The table lists gap between filled and empty levels and maximum atomic spin moment for 11 point defects in crystals that contain silicon. All values were calculated at the SCAN level with VASP 6.6.1. The calculations use structures previously relaxed with PBEsol.

| crystal | crystal structure | defect | gap between filled and empty levels (eV) | max. spin moment of an atom (μB) |
|---|---|---|---|---|
| Si2SnO6 | C2 | Sn vacancy, cell of 35 atoms | 1.6 | 0.73 |
| Si2GeN4 | Cc | N vacancy (site 4 of 4), cell of 27 atoms | 0.8 | 0.22 |
| SnSiO4 | I-4 | 12.5% F | 0.9 | 0.46 |
| Si | diamond | Si vacancy, cell of 31 atoms | 0.0 | 0.14 |
| SiO2 | P4_12_12 | Bi-doped, cell of 24 atoms | 0.8 | 0.27 |
| SiGeSn2O8 | I-4 | Sn vacancy (8-fold site), cell of 23 atoms | 0.0 | 0.53 |
| Si7SnC8 | R3m | 12.5% N | 0.0 | 0.21 |
| SiSn | P3m1 | Si vacancy (site 2 of 3), cell of 23 atoms | 0.0 | 0.00 |
| TiSiO4 | P2/c | 12.5% N | 1.4 | 0.59 |
| Si3Ge2SnN8 | Pm | N vacancy (site 1 of 8), cell of 27 atoms | 0.4 | 0.23 |
| Si3N4 | I-43d | C-doped, cell of 28 atoms | 1.7 | 0.39 |

Of all entries, the Sn vacancy in Si2SnO6 has the largest maximum atomic spin moment, at 0.73 μB, and the Si vacancy in SiSn the smallest, at 0.00 μB. Crystals with a larger maximum atomic spin moment tend to have a larger gap between filled and empty levels. The Sn vacancy in SiGeSn2O8 and the N vacancy in Si2GeN4 do not follow this tendency. The maximum atomic spin moment of the Sn vacancy in SiGeSn2O8 is larger (0.53 μB vs. 0.22 μB), yet its gap between filled and empty levels is smaller than that of the N vacancy in Si2GeN4 (0.0 eV vs. 0.8 eV). The 5 crystals that contain oxygen have a mean maximum atomic spin moment of 0.52 μB. For the others, the mean is 0.20 μB.